**A table of crystals that contain aluminium with their mean nearest-neighbour distance, minimum direct gap and density**

The table lists 14 crystals that contain aluminium with their mean nearest-neighbour distance, minimum direct gap and density, calculated with PBEsol+D3 in SIESTA 5.4.2. Unlike the other columns, the mean atomic mass comes directly from the formula, not from the calculations.

```
crystal,mean atomic mass (u),mean nearest-neighbour distance (Å),minimum direct gap (eV),density (g/cm³)
AlAgO2 (R-3m),42,1.96,2.9,6.37
Al2InP3 (P3m1),44,2.39,2.0,3.29
Al6SbAs2P3 (Cm),44,2.41,0.7,3.24
AlIn2Cu3O6 (C2/m),45,1.90,1.2,6.11
AlAgS2 (R-3m),50,2.35,2.0,4.35
AlAs (zinc blende),51,2.46,2.0,3.69
Al2Ga2Se3S (P3m1),58,2.43,1.4,4.10
Al5InAs6 (P31m),58,2.47,1.6,4.08
AlAgSeS (I2_12_12_1),61,2.35,1.7,4.64
GaAlAs2 (R3m),62,2.46,0.9,4.48
AlInAs2 (R3m),73,2.50,0.7,4.77
AlAgSe2 (R-3m),73,2.48,1.2,5.38
AlGaIn2As4 (Pm),78,2.50,0.2,5.13
AlGa3Sb4 (P-4m2),90,2.65,0.4,5.22
```

Of all entries, AlGa3Sb4 has the largest mean nearest-neighbour distance (2.65 Å) and AlIn2Cu3O6 has the smallest (1.90 Å). Comparing any two crystals, the one with the larger mean nearest-neighbour distance usually has the higher mean atomic mass too.

AlAs and AlAgSeS go against this tendency: AlAs has the larger mean nearest-neighbour distance (2.46 Å against 2.35 Å), yet its mean atomic mass, 51 u, is lower than that of AlAgSeS, 61 u. One element descends its group in the series AlAgO2 1.96 Å, AlAgS2 2.35 Å, AlAgSe2 2.48 Å, and the mean nearest-neighbour distance becomes larger at each step.